## Computed density, mean nearest-neighbour distance and band gap of crystals of space group P4/mmm

Calculated here with r2SCAN+D3(BJ) in VASP: density, mean nearest-neighbour distance and band gap of 11 crystals of space group P4/mmm, one row per crystal. Mean atomic mass comes from the chemical formula, not from the calculations.

| crystal | density (g/cm³) | mean atomic mass (u) | mean nearest-neighbour distance (Å) | band gap (eV) |
|---|---|---|---|---|
| InAlN2 | 6.63 | 42.5 | 2.20 | 1.95 |
| K2CdCl2F2 | 2.83 | 42.8 | 2.53 | 4.11 |
| ScAgO2 | 5.51 | 46.2 | 2.17 | 0.00 |
| K2CdBr2F2 | 3.43 | 55.5 | 2.57 | 3.60 |
| K2CdI2F2 | 3.81 | 68.9 | 2.64 | 3.09 |
| NaAgICl | 4.71 | 73.3 | 2.91 | 0.76 |
| NaBiS2 | 5.50 | 74.0 | 2.75 | 0.00 |
| TeSe3 | 6.20 | 91.1 | 2.88 | 0.00 |
| La2AsN | 6.25 | 91.7 | 2.90 | 0.00 |
| CsPbBrCl2 | 4.32 | 98.2 | 3.08 | 2.07 |
| PbP | 8.07 | 119.1 | 2.86 | 0.00 |

Range of mean nearest-neighbour distance: from 2.17 Å for ScAgO2 up to 3.08 Å for CsPbBrCl2. On the whole, mean nearest-neighbour distance and mean atomic mass rise together. Where the mean nearest-neighbour distance is larger, the mean atomic mass is mostly higher too. Not every pair follows the tendency. The mean nearest-neighbour distance of NaAgICl is larger than that of PbP (2.91 Å versus 2.86 Å), while its mean atomic mass of 73.3 u is lower than the 119.1 u of PbP. Replacing one element by the next one down its group raises the mean nearest-neighbour distance every time: K2CdCl2F2 2.53 Å, K2CdBr2F2 2.57 Å, K2CdI2F2 2.64 Å.